**Band gap and effective electron mass for crystals of space group P31m**

The table holds calculated band gap and effective electron mass. It covers 10 crystals of space group P31m. The method is PBE, and the program is CP2K 2026.2. Before these calculations, all structures had been relaxed with PBEsol. The mean atomic mass is derived from the formula, not from the calculations.

```
crystal        mean atomic mass (u)  band gap (eV)  electron mass (mₑ)
Al3Ga2BN6                      26.3           3.39                0.30
Sc2Al3InN6                     30.8           2.69                0.34
Al2Ga3InN6                     38.5           2.17                0.21
ScAl2Ga3N6                     32.7           2.78                0.24
Al3GaB2N6                      21.4           3.88                0.44
Sc6Al3GaB2N12                  25.4           2.26                0.46
Sc2AlGa3N6                     34.2           2.51                0.23
Y2Ga3InN6                      48.8           1.01                0.16
Sc6Al3Ga2BN12                  27.9           2.29                0.34
Sc2Ga3InN6                     41.5           1.97                0.23
```

The effective electron mass ranges from 0.16 mₑ for Y2Ga3InN6 to 0.46 mₑ for Sc6Al3GaB2N12. The mean atomic masses mostly run against the effective electron masses. A crystal with a larger effective electron mass usually has a lower mean atomic mass. Sc2Al3InN6 and Al3Ga2BN6 are one exception to this. The effective electron mass of Sc2Al3InN6 is larger (0.34 mₑ against 0.30 mₑ). Its mean atomic mass is higher (30.8 u against 26.3 u).